# Crystals of space group C2/m that contain sulfur: density, density of states near the Fermi level and mean nearest-neighbour distance

We calculate the density, density of states near the Fermi level and mean nearest-neighbour distance of 8 crystals of space group C2/m that contain sulfur with PBE, using CP2K 2026.2, and collect the values in the table below. The formula fixes the mean atomic mass, so this column does not depend on the calculations. PBE usually gives volumes slightly larger than measured, and so densities slightly too low.

```
crystal     density (g/cm³)  DOS within 0.2 eV of the Fermi level (states/eV per atom)  mean atomic mass (u)  mean nearest-neighbour distance (Å)
Ti2FeSe2S2            5.356                                                       0.64                  53.4                                2.399
CoMo2S4               5.853                                                       0.52                  54.2                                2.340
Hg4SeS3               8.987                                                       0.45                 122.2                                2.772
Ta3S4                 9.149                                                       0.42                  95.9                                2.477
WCS                  10.596                                                       0.41                  76.0                                2.073
Ag2GePbS4             6.354                                                       0.31                  78.0                                2.687
Ag2SnPbS4             6.456                                                       0.24                  83.7                                2.728
ZrCS                  4.878                                                       0.24                  45.1                                1.920
```

The mean nearest-neighbour distance ranges from 1.920 Å for ZrCS to 2.772 Å for Hg4SeS3. The table shows a general tendency for the mean nearest-neighbour distance to increase along with the mean atomic mass, although not in every case. WCS and Ti2FeSe2S2 go against this tendency: WCS has the higher mean atomic mass (76.0 u against 53.4 u), yet its mean nearest-neighbour distance is smaller (2.073 Å against 2.399 Å).